Lattice parameter b, band gap and mean nearest-neighbour distance of crystals of space group Pmm2 that contain bromine

This table contains 6 crystals of space group Pmm2 that contain bromine with their lattice parameter b, band gap and mean nearest-neighbour distance, calculated with PBEsol in Quantum ESPRESSO 7.5.

| crystal | b (Å) | band gap (eV) | mean nearest-neighbour distance (Å) |
|---|---|---|---|
| SrCdAsBr | 6.042 | 0.00 | 2.83 |
| Ca6As2IBr3Cl2 | 5.919 | 1.42 | 2.87 |
| SrHgAsBr | 5.881 | 0.00 | 2.81 |
| CaMgAsBr | 4.738 | 1.00 | 2.67 |
| Ca2Mg2As2IBr | 4.715 | 0.99 | 2.70 |
| CuAuIBr | 4.255 | 0.00 | 2.54 |

- The largest lattice parameter b in the table is that of SrCdAsBr (6.042 Å), the smallest that of CuAuIBr (4.255 Å).
- In most cases, the larger the lattice parameter b, the larger the mean nearest-neighbour distance.
- The tendency does not hold for SrCdAsBr compared with Ca6As2IBr3Cl2. Although SrCdAsBr has the larger lattice parameter b (6.042 Å, against 5.919 Å for Ca6As2IBr3Cl2), its mean nearest-neighbour distance of 2.83 Å is smaller than the 2.87 Å of Ca6As2IBr3Cl2.